### Crystals of four elements: minimum direct gaps

Below you find the minimum direct gaps of 15 crystals of four elements. None of these values were measured. They were calculated with r2SCAN in GPAW 26.7.0. The mean atomic mass was not computed by the program. It is simply worked out from the formula.

```
crystal      structure  minimum direct gap (eV)  mean atomic mass (u)
Na2LiAlF6        Fm-3m                    7.739                    19
Rb2NaYF6         Fm-3m                    7.594                    40
Na4WMoO8         F-43m                    4.895                    36
CsCSN             Pnma                    4.746                    48
BaSr2Hf3O9       P-3m1                    4.520                    66
Ba3SrHf2O8        Amm2                    4.128                    70
Ca2ZrHfO6        Fm-3m                    4.070                    45
NaLaHf2O6        Fm-3m                    3.373                    61
ZrSnPb2O6           Pm                    3.114                    72
NaLiY2Se4           Cm                    1.918                    65
KTaCu2Se4         Ama2                    1.900                    83
CuBSeS             P-4                    1.831                    46
Mg2Pb2Te3Se       Fmm2                    1.486                   116
TiPt2SnS8         C2/m                    0.965                    68
Mg2Cd4Se3S3      P-3m1                    0.671                    69
```

The minimum direct gap is largest for Na2LiAlF6. Its value is 7.739 eV. The minimum direct gap is smallest for Mg2Cd4Se3S3. Its value is 0.671 eV. A pattern appears when we sort by mean atomic mass. As the mean atomic mass becomes higher, the minimum direct gap mostly becomes smaller. Some crystals may break the pattern. Be careful with this trend. For Ba3SrHf2O8, the mean atomic mass is 70 u and the minimum direct gap is 4.128 eV. For CuBSeS, the mean atomic mass is 46 u and the minimum direct gap is 1.831 eV. Here the higher mean atomic mass comes with a minimum direct gap that is larger. Look at Ba3SrHf2O8 and Mg2Cd4Se3S3. They nearly share the same mean atomic mass: 70 u against 69 u. But the minimum direct gap of Ba3SrHf2O8 is 4.128 eV, while that of Mg2Cd4Se3S3 is 0.671 eV. The table contains 5 crystals that contain selenium. For these, the mean minimum direct gap comes to 1.561 eV. For all others it comes to 4.514 eV.